Table of transverse speed of sound, density, elastic constant C12 and Poisson's ratio for crystals of space group P-62m

For 10 crystals of space group P-62m, transverse speed of sound, density, elastic constant C12 and Poisson's ratio were computed using PBEsol in VASP, and the results are collected below.

\begin{tabular}{lrrrr}
\hline
crystal & transverse speed of sound (km/s) & density (g/cm³) & C12 (GPa) & Poisson's ratio \\
\hline
CaLiP & 4.358 & 2.288 & 24 & 0.1790 \\
BaNaP & 2.496 & 3.811 & 20 & 0.2301 \\
ZrTiSi & 4.044 & 5.389 & 76 & 0.2490 \\
ThCs2F6 & 1.735 & 5.980 & 37 & 0.3242 \\
TiNbSi & 3.952 & 6.030 & 117 & 0.2780 \\
LiRuP & 3.519 & 6.225 & 125 & 0.2877 \\
Zr3Al3Cu2Pd & 3.334 & 6.536 & 84 & 0.2754 \\
Zr3Al3Cu2Pt & 3.200 & 7.502 & 83 & 0.2714 \\
NbPdSi & 3.513 & 8.473 & 141 & 0.2888 \\
Pt2Si & 1.669 & 16.111 & 239 & 0.4103 \\
\hline
\end{tabular}

- The Poisson's ratio ranges from 0.1790 for CaLiP to 0.4103 for Pt2Si.
- Broadly, where the Poisson's ratio is higher, the elastic constant C12 is higher too.
- Compare ThCs2F6 with TiNbSi. The Poisson's ratio of ThCs2F6 is 0.3242, that of TiNbSi 0.2780, and yet the elastic constant C12 of ThCs2F6 (37 GPa) is lower than that of TiNbSi (117 GPa).
- The 3 crystals that contain phosphorus have a mean Poisson's ratio of 0.2323. The others average 0.2996.